A table of ionisation energy and minimum direct gap for films with (100) faces

The table below lists the ionisation energy and minimum direct gap of 9 films with (100) faces. All values were calculated with LDA in VASP 6.6.1. These calculations did not relax the structures themselves. The structures had already been relaxed with r2SCAN.

```
crystal        crystal structure    film  ionisation energy (eV)  minimum direct gap (eV)
AlInAs2(100)              Pmn2_1   4.2 Å                    5.64                      1.6
TiGeO4(100)              P-42_1m   6.8 Å                    8.26                      2.3
MgBi2O6(100)            P4_2/mnm   4.9 Å                    8.06                      0.8
HfNbO4(100)              P-42_1m   9.6 Å                    4.76                      0.5
ThSeO(100)                P4/nmm   6.0 Å                    4.97                      1.9
ZnSn2O3(100)                C2/m   4.4 Å                    4.90                      0.9
ScIn2N3(100)              Cmc2_1  16.0 Å                    5.76                      1.3
CO2(100)                P4_12_12   6.0 Å                    8.60                      4.8
Ga5AsP3N(100)               Imm2   3.8 Å                    5.23                      0.6
```

Of all the crystals in the table, CO2(100) has the largest minimum direct gap, at 4.8 eV, and HfNbO4(100) has the smallest minimum direct gap, at 0.5 eV. In this table, a larger minimum direct gap mostly comes with a higher ionisation energy. We should read this as a tendency, since not every pair of crystals follows it. We can see an exception when we compare ThSeO(100) with MgBi2O6(100). ThSeO(100) has the larger minimum direct gap (1.9 eV against 0.8 eV), and yet its ionisation energy of 4.97 eV is lower than the 8.06 eV of MgBi2O6(100).